## Comparison of minimum optical phonon frequency, maximum zone-centre phonon frequency without LO shift and formation energy across crystals of three elements

For 10 crystals of three elements, the minimum optical phonon frequency, maximum zone-centre phonon frequency without LO shift and formation energy were calculated with MACE-MPA-0 in MACE. The results follow.

```
crystal    structure  min. optical phonon at Γ (cm⁻¹)  max. phonon at Γ, no LO shift (cm⁻¹)  formation energy (eV/atom)
SrMnS3        P6_3mc                               13                                 315.7                      -1.111
Ga2NiAg         Amm2                               39                                 268.7                      -0.065
LiNbS3           R3c                               52                                 415.4                      -0.883
Ti2AgPd         Pmm2                               58                                 213.1                      -0.206
AlOs2Mo      Heusler                               59                                 257.7                      -0.136
Ga2AsP           R3m                               75                                 335.0                      -0.386
Mn3Ga2Co3       R-3m                               88                                 220.7                      -0.107
HfMo3N4         C2/m                              104                                 577.4                      -0.588
Cr2WSi6         C222                              158                                 427.6                      -0.316
ScAsO4        I4_1/a                              163                                 754.7                      -2.378
```

At the two ends of the range in formation energy stand Ga2NiAg, with -0.065 eV/atom, and ScAsO4, with -2.378 eV/atom. The maximum zone-centre phonon frequency without LO shift and the formation energy broadly move in opposite directions across the table. Ga2NiAg and Ti2AgPd depart from this. Ga2NiAg has the higher maximum zone-centre phonon frequency without LO shift (268.7 cm⁻¹ against 213.1 cm⁻¹), yet its formation energy is higher (-0.065 eV/atom against -0.206 eV/atom). Likewise, the maximum zone-centre phonon frequency without LO shift of Cr2WSi6 is higher than that of SrMnS3 (427.6 cm⁻¹ against 315.7 cm⁻¹), but its formation energy, at -0.316 eV/atom, is higher than that of SrMnS3 (-1.111 eV/atom). The 3 crystals that contain gallium have a mean formation energy of -0.186 eV/atom, against -0.803 eV/atom for the others.